**Change in volume per atom and maximum atomic spin moment of bismuth-doped crystals**

The change in volume per atom and maximum atomic spin moment of 8 bismuth-doped crystals were computed at the PBE level with GPAW. The table below collects the results.

| crystal | crystal structure | defect | change in volume (%) | max. spin moment of an atom (μB) |
|---|---|---|---|---|
| Ge2SiN4 | I-42d | Bi-doped, cell of 28 atoms | 4.72 | 0.117 |
| Si3Ge3N8 | Pm | Bi-doped, cell of 28 atoms | 4.24 | 0.136 |
| CaMgF4 | P4/mmm | Bi-doped, cell of 24 atoms | 4.10 | 0.286 |
| HfGeO4 | P6_3mc | Bi-doped, cell of 36 atoms | 3.47 | 0.157 |
| ZrHfO4 | P-4m2 | Bi-doped, cell of 24 atoms | 3.18 | 0.151 |
| Li2S | Immm | Bi-doped, +3.6% biaxial strain in the (110) plane, cell of 24 atoms | 3.01 | 0.220 |
| S | P3_121 | Bi-doped, cell of 27 atoms | 2.56 | 0.270 |
| MnZn5Se6 | Pmm2 | Bi-doped, cell of 24 atoms | 1.78 | 3.910 |

As a tendency, the change in volume per atom was smaller for crystals with a larger maximum atomic spin moment. Bi-doped CaMgF4 and Bi-doped ZrHfO4 did not follow this tendency. Bi-doped CaMgF4 had the larger maximum atomic spin moment of the two (0.286 μB against 0.151 μB), but its change in volume per atom of 4.10 % was larger than the 3.18 % of Bi-doped ZrHfO4.

Bi-doped Ge2SiN4 had the largest change in volume per atom in the table (4.72 %), and Bi-doped MnZn5Se6 had the smallest change in volume per atom (1.78 %). Averaged over the 3 crystals that contain germanium, the change in volume per atom was 4.14 %. For the remaining crystals the mean was 2.93 %.